# Computed formation energy and mean nearest-neighbour distance of crystals that contain oxygen

For 17 crystals that contain oxygen, the formation energy and mean nearest-neighbour distance given below were computed with MACE 0.3.16 at the MACE-MPA-0 level.

| crystal | structure | formation energy (eV/atom) | mean nearest-neighbour distance (Å) |
|---|---|---|---|
| Na2La2Sb2O | Imm2 | -1.46 | 2.706 |
| Ba4NbInO8 | C2/m | -2.70 | 2.248 |
| LiHf2BiO6 | P4/mmm | -2.69 | 2.209 |
| Zr2HfO6 | Immm | -3.52 | 2.208 |
| La2ScRuO6 | P4/mmm | -2.80 | 2.173 |
| CdSnO3 | Pnma | -1.56 | 2.128 |
| TiGe2SnO6 | P4/mmm | -1.60 | 2.106 |
| SrLu2SnO6 | R32 | -2.84 | 2.086 |
| Sr2NbSbO6 | Amm2 | -2.58 | 2.085 |
| PbGeO3 | R32 | -1.34 | 2.055 |
| Hf4ZnCdO10 | Amm2 | -3.09 | 2.043 |
| SiPbO3 | cubic perovskite | -1.88 | 2.042 |
| BeAu4O6 | R-3m | -0.45 | 1.991 |
| NbGaO4 | P-4m2 | -2.30 | 1.945 |
| TiZnO3 | Pna2_1 | -2.47 | 1.906 |
| LiGaO2 | Pna2_1 | -2.17 | 1.903 |
| SnPbB2O6 | R-3 | -2.14 | 1.577 |

The mean nearest-neighbour distance ranges from 1.577 Å for SnPbB2O6 to 2.706 Å for Na2La2Sb2O. No consistent trend connects the formation energy with the mean nearest-neighbour distance in the present data.